### Table of minimum direct gap and volume per atom: crystals of two elements

The minimum direct gap and volume per atom of 19 crystals of two elements were computed with the unnamed plane-wave code, using r2SCAN+rVV10, and are shown in the following table. The mean atomic mass in the table is not a result of the calculations. It follows directly from the formula.

<table>
<tr><th>crystal</th><th>structure</th><th>mean atomic mass (u)</th><th>minimum direct gap (eV)</th><th>volume per atom (Å³)</th></tr>
<tr><td>ZnS</td><td>Cmcm</td><td>48.7</td><td>2.7</td><td>18.36</td></tr>
<tr><td>In2O3</td><td>R-3</td><td>55.5</td><td>1.8</td><td>13.32</td></tr>
<tr><td>Sc2O3</td><td>R3m</td><td>27.6</td><td>4.1</td><td>12.16</td></tr>
<tr><td>PbI2</td><td>P3m1</td><td>153.7</td><td>2.6</td><td>42.40</td></tr>
<tr><td>MoTe2</td><td>R3m</td><td>117.0</td><td>1.2</td><td>25.82</td></tr>
<tr><td>NiO2</td><td>P6_3mc</td><td>30.2</td><td>1.5</td><td>9.63</td></tr>
<tr><td>PbCl2</td><td>P3m1</td><td>92.7</td><td>3.4</td><td>30.29</td></tr>
<tr><td>SnSe</td><td>Pnma</td><td>98.8</td><td>1.2</td><td>27.30</td></tr>
<tr><td>YP5</td><td>P2_1/m</td><td>40.6</td><td>0.9</td><td>20.21</td></tr>
<tr><td>BP</td><td>R3m</td><td>20.9</td><td>1.0</td><td>16.45</td></tr>
<tr><td>SnS2</td><td>CdI2 type</td><td>60.9</td><td>2.2</td><td>23.08</td></tr>
<tr><td>ZnSb</td><td>Pbca</td><td>93.6</td><td>0.7</td><td>24.04</td></tr>
<tr><td>TiO2</td><td>Pbcn</td><td>26.6</td><td>3.1</td><td>10.15</td></tr>
<tr><td>Si4Ge</td><td>R3m</td><td>37.0</td><td>1.6</td><td>20.49</td></tr>
<tr><td>ZrO2</td><td>Pca2_1</td><td>41.1</td><td>4.5</td><td>11.31</td></tr>
<tr><td>As2Se3</td><td>C2/m</td><td>77.4</td><td>0.8</td><td>24.15</td></tr>
<tr><td>InS</td><td>P-6m2</td><td>73.4</td><td>1.2</td><td>26.32</td></tr>
<tr><td>SnO</td><td>Pmn2_1</td><td>67.4</td><td>2.4</td><td>19.03</td></tr>
<tr><td>CaH2</td><td>fluorite</td><td>14.0</td><td>3.4</td><td>13.11</td></tr>
</table>

There is a tendency for the mean atomic mass to be higher when the volume per atom is larger. Compare BP with ZrO2. The volume per atom of BP is larger (16.45 Å³ against 11.31 Å³), while its mean atomic mass is lower (20.9 u against 41.1 u), contrary to the tendency. The mean volume per atom is 12.60 Å³ for the 6 crystals that contain oxygen and 24.00 Å³ for all others.